# Band gaps computed for crystals of three elements

For 20 crystals of three elements we calculated the band gaps with PBEsol, using the unnamed code, and the results are collected in the table below. The mean atomic mass needs no calculation, as it follows from the formula alone.

```
crystal            structure  band gap (eV)  mean atomic mass (u)
Li2ZrO3                 C2/c           3.88                  25.5
AlCr3B4                 Pmmm           0.00                  28.3
Mg2NbN3                 C2/m           0.82                  30.6
SrMgF4                Cmc2_1           6.73                  31.3
Ti2AlC              P6_3/mmc           0.00                  33.7
CrOCl                   Pmmn           0.59                  34.5
Na3TeH                 Pm-3m           2.66                  39.5
Ti3GeC2             P6_3/mmc           0.00                  40.0
BaTiO3                    Cm           2.28                  46.6
MnCu7O4                 R-3m           0.00                  47.0
CsNbN2                 Fd-3m           1.69                  63.5
Cs2NiO2               I4/mmm           1.05                  71.3
SrZn2As2               P-3m1           0.33                  73.6
KZr4As3                 R-3m           0.00                  78.6
BaMg2Sb2               P-3m1           0.82                  85.9
TaTlO3      cubic perovskite           0.61                  86.7
HfPbO3                 Pm-3m           2.37                  86.7
MgCdTe2                  R3m           1.28                  98.0
SnSb2Te4                R-3m           0.03                 124.7
Ga3Au10Sn3                P1           0.00                 158.4
```

Within this table, the band gap and the mean atomic mass show no clear relation to each other.